For each of 16 films that contain oxygen, the table shows the mean nearest-neighbour distance, surface energy and band gap. These are calculated values (r2SCAN, the unnamed code).

```
crystal,crystal structure,film,mean nearest-neighbour distance (Å),surface energy (J/m²),band gap (eV)
LaInO(100),P4/nmm,4.0 Å,2.4655,0.758,0.00
Ba2CuO3(100),Immm,7.5 Å,2.1176,1.030,0.00
SrBi2O6(11-20),P-31m,8.4 Å,2.1039,1.083,1.25
InAgO2(11-20),R-3m,9.8 Å,2.0788,1.036,0.83
ScInO3(11-20),R3c,8.2 Å,2.0458,1.549,2.56
HfNbO4(001),I4_1/a,10.4 Å,1.9818,1.269,0.00
LiTiO2(100),I4_1/amd,4.1 Å,1.9444,1.068,0.00
ZnO(110),P4_2/mnm,17.6 Å,1.9162,1.128,1.33
MgZnO2(11-20),P3m1,6.6 Å,1.9042,1.338,2.75
Ag2GeO3(100),Pmmn,9.1 Å,1.8857,0.686,0.20
CuO(101),P4_2/mmc,10.2 Å,1.8721,0.799,0.00
ScZnAlO4(11-20),R3m,4.8 Å,1.8662,1.498,3.43
MgGeO3(10-11),R-3,12.3 Å,1.8611,1.818,3.19
Al2O3(100),C2/m,17.4 Å,1.7834,0.805,5.23
Al2SiGeO7(010),Cm,3.9 Å,1.7452,2.381,1.85
SiO2(0001),P3_221,16.3 Å,1.5960,2.570,4.55
```

Where the mean nearest-neighbour distance is larger, the band gap is usually smaller. Compare ScInO3(11-20) and CuO(101). The mean nearest-neighbour distance is 2.0458 Å for ScInO3(11-20) and 1.8721 Å for CuO(101), so ScInO3(11-20) has the larger mean nearest-neighbour distance. Still, its band gap of 2.56 eV is larger than the 0.00 eV of CuO(101). The mean nearest-neighbour distance of Ag2GeO3(100) (1.8857 Å) is close to that of ScZnAlO4(11-20) (1.8662 Å). Their band gap, however, differs clearly, at 0.20 eV against 3.43 eV.